For 8 crystals that contain tellurium, the band gaps given here were obtained from optB86b-vdW calculations carried out with VASP. The calculations start from structures that had already been relaxed with PBE. The column of mean atomic masses is taken from the formulas and does not come from the calculations.

| crystal | band gap (eV) | mean atomic mass (u) |
|---|---|---|
| Mn3TeS2 (P3m1) | 0.00 | 59.42 |
| ZnCoTeO (R3m) | 0.00 | 66.98 |
| In8TeSeS6 (Cm) | 1.17 | 82.34 |
| InSbTeS2 (Imm2) | 0.25 | 85.66 |
| GaAgTeSe (P4/mmm) | 0.00 | 96.04 |
| Ge2SnTe3 (I4/mmm) | 0.21 | 107.80 |
| InTe (I4/mcm) | 0.00 | 121.21 |
| Pb4Te2SeS (Pmm2) | 0.47 | 149.38 |

No consistent pattern links the band gap to the mean atomic mass among the crystals listed. Among the 3 crystals that contain selenium, the band gap averages 0.55 eV, whereas the others give a mean of 0.09 eV.